Runs in GPAW 26.7.0 with PBE+D3(BJ) gave the density and density of states near the Fermi level of the 12 crystals of two elements listed in the table.

| crystal | structure | density (g/cm³) | DOS within 0.2 eV of the Fermi level (states/eV per atom) |
|---|---|---|---|
| IrTe2 | CdI2 type | 10.546 | 0.6 |
| TaSe2 | C2/m | 8.982 | 0.4 |
| NiTe2 | CdI2 type | 8.053 | 0.5 |
| RhSe2 | P6_3/mmc | 7.389 | 0.7 |
| LaCu2 | P6/mmm | 7.375 | 0.6 |
| IrP4 | Immm | 7.052 | 0.3 |
| InP | rock salt | 5.946 | 0.5 |
| ZrSe2 | P6_3/mmc | 5.686 | 0.2 |
| SnS2 | P6_3/mmc | 4.601 | 0.1 |
| CuS2 | Pnnm | 4.404 | 0.4 |
| CuCl2 | P4/mmm | 2.974 | 0.6 |
| NaS2 | P6_3/mmc | 2.589 | 0.8 |

Of the crystals in the table, IrTe2 had the highest density (10.546 g/cm³) and NaS2 the lowest density (2.589 g/cm³). The density and the density of states near the Fermi level did not follow each other in any clear way here. The 3 crystals that contain sulfur had a mean density of 3.865 g/cm³. The others had a mean of 7.111 g/cm³.